### Point defects in crystals that contain potassium: distance to the site's neighbours and change in volume per atom

Calculations with MACE-MPA-0+D3(BJ) in MACE 0.3.16 provide the distance to the site's neighbours and change in volume per atom of 13 point defects in crystals that contain potassium, which are given in the table below.

<table>
<tr><th>crystal</th><th>crystal structure</th><th>defect</th><th>mean distance to neighbours (Å)</th><th>change in volume (%)</th></tr>
<tr><td>K3NaCr2O8</td><td>P-3m1</td><td>12.5% Br</td><td>2.42</td><td>12.86</td></tr>
<tr><td>KBe2BO3F2</td><td>R32</td><td>Si-doped, cell of 36 atoms</td><td>1.59</td><td>4.28</td></tr>
<tr><td>K2ZrO3</td><td>Pnma</td><td>Ca-doped, cell of 24 atoms</td><td>2.52</td><td>2.52</td></tr>
<tr><td>KYS2</td><td>R-3m</td><td>12.5% As</td><td>2.84</td><td>2.21</td></tr>
<tr><td>K2Be2AsP</td><td>P-6m2</td><td>Ge-doped, cell of 24 atoms</td><td>2.22</td><td>0.31</td></tr>
<tr><td>K2CO3</td><td>C2/c</td><td>12.5% B</td><td>1.39</td><td>0.13</td></tr>
<tr><td>KAlSiO4</td><td>P6_3</td><td>4.17% N</td><td>1.71</td><td>0.03</td></tr>
<tr><td>KNa4Cl5</td><td>R-3m</td><td>Cd-doped, cell of 30 atoms</td><td>2.77</td><td>0.03</td></tr>
<tr><td>K2TiF6</td><td>P-3m1</td><td>Ba-doped, cell of 27 atoms</td><td>2.85</td><td>−0.18</td></tr>
<tr><td>K2PdBr4</td><td>P4/mmm</td><td>Cl-doped, cell of 28 atoms</td><td>2.35</td><td>−0.97</td></tr>
<tr><td>KNbO3</td><td>R3m</td><td>Ti-doped, cell of 35 atoms</td><td>1.87</td><td>−1.04</td></tr>
<tr><td>KCl</td><td>rock salt</td><td>6.25% O</td><td>2.80</td><td>−2.53</td></tr>
<tr><td>KBiF6</td><td>P4_2/mcm</td><td>Si-doped, cell of 32 atoms</td><td>1.71</td><td>−3.69</td></tr>
</table>

In this table, the change in volume per atom and the distance to the site's neighbours show no clear relation. The distance to the site's neighbours ranges from 1.39 Å for K2CO3 with 12.5% B to 2.85 Å for Ba-doped K2TiF6.